The table reports work function and density of states near the Fermi level for 10 films that contain thorium. These values were not measured but calculated, with PBEsol in VASP.

| crystal | crystal structure | film | work function (eV) | DOS within 0.2 eV of the Fermi level (states/eV per atom) |
|---|---|---|---|---|
| Th3La2N5(001) | – | 13 Å, La at the surface | 1.8 | 0.31 |
| Th2CoN3(100) | Immm | 3.5 Å | 2.7 | 0.57 |
| Th3ZrNi4(100) | – | 14 Å, Zr at the surface | 3.2 | 1.04 |
| Th2ZnCu3(10-11) | – | 10 Å, Zn at the surface | 3.4 | 0.78 |
| Th4CuAu(101) | – | 9 Å, Au at the surface | 3.4 | 1.29 |
| Th8Sc2Al5(101) | – | 11 Å, Sc at the surface | 3.5 | 1.20 |
| Th2AlCu3(10-11) | – | 10 Å, Al at the surface | 3.5 | 0.73 |
| Th2Cd3Hg3(0001) | – | 10 Å, Hg at the surface | 3.6 | 0.65 |
| Th3LuSi2Ge2(010) | – | 12 Å, Lu at the surface | 3.7 | 0.87 |
| ThSb2(100) | – | 9 Å, Sb at the surface | 4.8 | 0.67 |

For the crystals considered here, work function and density of states near the Fermi level vary largely independently of each other. The work function is largest for ThSb2(100) (4.8 eV) and smallest for Th3La2N5(001) (1.8 eV).